**Table of volume per atom and density for crystals of four elements**

Here we give the volume per atom and density of 13 crystals of four elements. The values come from r2SCAN calculations in the unnamed plane-wave code. Note one point about the mean atomic mass. It is taken from the formula, not calculated.

| crystal | structure | mean atomic mass (u) | volume per atom (Å³) | density (g/cm³) |
|---|---|---|---|---|
| TiTa8NbMo2 | P-1 | 148.4 | 17.5 | 14.06 |
| InAgAu2Sn2 | Immm | 142.3 | 21.7 | 10.90 |
| Cs2AuSbCl6 | P4/mmm | 79.7 | 31.5 | 4.20 |
| Li8Ag4Bi3Sb | P-43m | 77.2 | 19.2 | 6.68 |
| Al2GaB3Sb6 | P3m1 | 73.9 | 23.5 | 5.23 |
| Zn2Cd2TeS3 | P3m1 | 72.4 | 24.5 | 4.90 |
| Zr3CoNi4Si4 | Pm | 56.6 | 13.9 | 6.78 |
| Ba2TiMoO6 | Fm-3m | 51.4 | 13.0 | 6.59 |
| Sr5Ta2Nb2O15 | P-3m1 | 51.1 | 13.3 | 6.36 |
| Zr2VWO8 | Cmmm | 45.4 | 12.0 | 6.26 |
| Si3GeSn2C4 | R3m | 44.2 | 14.5 | 5.06 |
| NbV2B2C | P-3m1 | 38.1 | 10.3 | 6.15 |
| Ca3Cu2Cl2O4 | I4/mmm | 34.7 | 14.4 | 4.01 |

The volume per atom ranges from 10.3 Å³ for NbV2B2C to 31.5 Å³ for Cs2AuSbCl6. In most cases, a crystal with a larger volume per atom also has a higher mean atomic mass. This is a tendency, not a law.

Compare Zn2Cd2TeS3 and TiTa8NbMo2: volume per atom 24.5 Å³ and 17.5 Å³, mean atomic mass 72.4 u and 148.4 u. Here the crystal with the larger volume per atom has the lower mean atomic mass, against the trend. The volume per atom averages 24.7 Å³ over the 3 crystals that contain antimony. Over the other crystals it averages 15.5 Å³.